The table below gives the surface energy and mean nearest-neighbour distance of 16 films that contain tin, calculated with PET-OMat-S in UPET.

| crystal | crystal structure | film | surface energy (J/m²) | mean nearest-neighbour distance (Å) |
|---|---|---|---|---|
| SnSiO4(100) | P-42_1m | 4.4 Å | 0.249 | 1.702 |
| Sn3N4(0001) | P6_3/m | 3.4 Å | 0.785 | 2.039 |
| SnO2(100) | rutile | 11.9 Å | 1.109 | 2.065 |
| Ti2SnBrN3(110) | P4/mmm | 6.5 Å | 0.050 | 2.179 |
| Si3Sn2C(010) | Imm2 | 11.8 Å | 0.985 | 2.253 |
| CoSn(10-10) | P6/mmm | 6.0 Å | 1.301 | 2.545 |
| FeSn2(101) | I4/mcm | 4.1 Å | 0.692 | 2.574 |
| CoSn2(101) | I4/mcm | 6.1 Å | 0.729 | 2.607 |
| Mo3Sn(0001) | P6_3/mmc | 4.7 Å | 1.525 | 2.660 |
| CuAuSn2(010) | Imm2 | 10.7 Å | 0.867 | 2.667 |
| LiPd2Sn(110) | Heusler | 8.9 Å | 0.831 | 2.672 |
| PdSn(010) | Pnma | 5.9 Å | 0.883 | 2.678 |
| GeSn(010) | Fmmm | 8.2 Å | 0.368 | 2.734 |
| Ti3Sn(110) | Fm-3m | 9.2 Å | 1.278 | 2.786 |
| GeSnTe2(010) | Cm | 6.4 Å | 0.333 | 2.787 |
| SnSe(110) | rock salt | 18.9 Å | 0.274 | 2.910 |

There is no clear connection between the mean nearest-neighbour distance and the surface energy of these crystals. The crystals Mo3Sn(0001) and CuAuSn2(010) have nearly the same mean nearest-neighbour distance (2.660 Å and 2.667 Å), but clearly different values of the surface energy: 1.525 J/m² and 0.867 J/m².